Band gaps of crystals that contain zirconium

For 17 crystals that contain zirconium, the band gaps were calculated with G0W0@r2SCAN. The calculations were run in VASP 6.6.1, and the results are collected in the table. The crystal structures had been relaxed with HSE06 before these calculations. The mean atomic mass is derived from the formula of each crystal rather than calculated.

```
crystal	band gap (eV)	mean atomic mass (u)
Li8ZrSnO8 (Amm2)	5.83	22
Zr2HfTiS4O4 (C2)	1.67	50
Zr3SnO8 (Immm)	4.39	43
ZrO2 (P2_1/c)	5.31	41
Zr2HfTiO8 (C222)	4.98	45
Zr2HfTiS2O6 (C2)	2.89	47
ZrSnO4 (P-4m2)	3.51	46
SrZrAl2O6 (R32)	5.43	33
BaZrAl2O6 (R32)	4.92	38
ZrSnO4 (I4_1md)	4.23	46
ZrO2 (P4_2/nmc)	5.74	41
Ca2ZrO4 (I4/mmm)	5.13	34
ZrTiO4 (I-4m2)	3.91	34
Zr2HfTiS8 (C222)	1.04	55
ZrAl2PbO6 (R32)	3.98	45
ZrSn3O8 (Immm)	3.82	48
Zr3TiO8 (I-42m)	5.37	37
```

When the crystals are compared by mean atomic mass, those with the higher values are mostly found to have a smaller band gap. An exception is found for Zr2HfTiO8 and ZrTiO4: the mean atomic mass of Zr2HfTiO8 is higher (45 u against 34 u), yet its band gap is larger (4.98 eV against 3.91 eV). The band gap of Li8ZrSnO8, 5.83 eV, is the largest value in the table. At the other end, 1.04 eV is obtained for Zr2HfTiS8.